## Overview of ionisation energy, minimum direct gap and electron affinity for films with (110) faces

This page gives calculated ionisation energy, minimum direct gap and electron affinity for 14 films with (110) faces. The calculations were done in VASP at the HSE06 level. Before these calculations, all structures were relaxed with PBEsol.

```
crystal        crystal structure                     film  ionisation energy (eV)  minimum direct gap (eV)  electron affinity (eV)
SiGeO4(110)               C222_1                   15.0 Å                    9.63                      6.0                    3.73
SiO2(110)                      –   12 Å, O at the surface                    9.27                      5.8                    3.45
Lu2Si2O7(110)               C2/m                    5.3 Å                    7.61                      5.2                    2.42
BN(110)              zinc blende                    5.1 Å                    7.41                      4.8                    3.43
KH(110)                rock salt                   15.9 Å                    4.12                      3.9                    0.85
AlN(110)             zinc blende                    4.6 Å                    5.99                      3.4                    3.19
AgCl(110)                      –  10 Å, Ag at the surface                    6.41                      2.5                    4.01
GaCuTe2(110)               I-42d                    4.2 Å                    5.53                      2.2                    3.49
TiSiO4(110)                 Imm2                    9.7 Å                    7.06                      2.0                    5.07
InAlN2(110)                I-42d                    5.0 Å                    5.76                      1.9                    3.95
SnSeS(110)                I4_1md                    7.9 Å                    6.34                      1.5                    4.82
ZnSnAs2(110)               I-42d                    8.3 Å                    5.23                      1.5                    4.21
LuNiSb(110)         half-Heusler                    4.4 Å                    3.60                      0.6                    2.97
ScPdSb(110)                    –   9 Å, Sb at the surface                    3.89                      0.4                    3.51
```

The largest minimum direct gap in the table belongs to SiGeO4(110) (6.0 eV), the smallest minimum direct gap to ScPdSb(110) (0.4 eV). There is a rough trend that the minimum direct gap is larger where the ionisation energy is higher. SnSeS(110) and KH(110) do not follow this. The ionisation energy of SnSeS(110) is higher (6.34 eV versus 4.12 eV), but its minimum direct gap of 1.5 eV is smaller than the 3.9 eV of KH(110). TiSiO4(110) and AlN(110) also go against the trend: the ionisation energy of TiSiO4(110) is higher (7.06 eV against 5.99 eV), yet its minimum direct gap is smaller (2.0 eV against 3.4 eV). Crystals that contain silicon (4 of them) have a mean minimum direct gap of 4.8 eV, compared with 2.3 eV for the others.